**Lattice parameter c and bulk modulus across a set of crystals of the NiAs type**

Using GPAW 26.7.0 with PBE, the lattice parameter c and bulk modulus were calculated for 8 crystals of the NiAs type. The table below shows what came out.

```
crystal	c (Å)	bulk modulus (GPa)
NbAs	7.0400	159
FeSe	5.0348	79
GaAs	6.4715	71
TlSe	7.4291	40
InAs	6.8535	61
InTe	7.6719	40
YTe	7.6187	60
AlAs	5.9802	83
```

There is a tendency in the table: where the bulk modulus is higher, the lattice parameter c is usually smaller. It is a tendency, not a strict law, so some crystals may not follow it. We can see an exception when we compare NbAs with FeSe. NbAs has the higher bulk modulus (159 GPa against 79 GPa), and yet its lattice parameter c of 7.0400 Å is larger than the 5.0348 Å of FeSe. If we pick out the 4 crystals that contain arsenic, their mean bulk modulus comes to 94 GPa. The others have a mean bulk modulus of 55 GPa. A simple series shows a clear trend. In AlAs 83 GPa, GaAs 71 GPa, InAs 61 GPa, one element is replaced by the next one down its group, and each replacement lowers the bulk modulus.